## Films that contain copper: work function and maximum atomic spin moment

For 9 films that contain copper we calculated the work function and maximum atomic spin moment with LDA in CP2K 2026.2, and the table collects those values. We took the structures as relaxed with PBEsol and then ran the calculations on them.

```
crystal	crystal structure	film	work function (eV)	max. spin moment of an atom (μB)
Mn2CuSn(100)	Ama2	4.3 Å	4.5	3.869
MnAlCdCu(110)	P4mm	8.0 Å	4.6	3.667
CrCuS2(11-20)	R3m	5.2 Å	5.0	3.352
CoCu2Ag(11-20)	P3m1	3.9 Å	4.8	1.951
CoCu3(110)	P4/mmm	3.5 Å	5.0	1.863
CoCu2(001)	I4/mmm	5.5 Å	5.1	1.634
NiCu(110)	CsCl type	7.9 Å	5.3	0.371
Cu3SeO2(101)	–	8 Å, Se at the surface	5.0	0.000
Cu3SO2(101)	–	8 Å, S at the surface	5.5	0.000
```

There's a tendency here in the other direction. Where the maximum atomic spin moment is larger, the work function is usually smaller. If you compare CoCu2(001) with Cu3SeO2(101), it goes against the trend. CoCu2(001) has the larger maximum atomic spin moment (1.634 μB against 0.000 μB), and still its work function (5.1 eV) is larger than that of Cu3SeO2(101) (5.0 eV).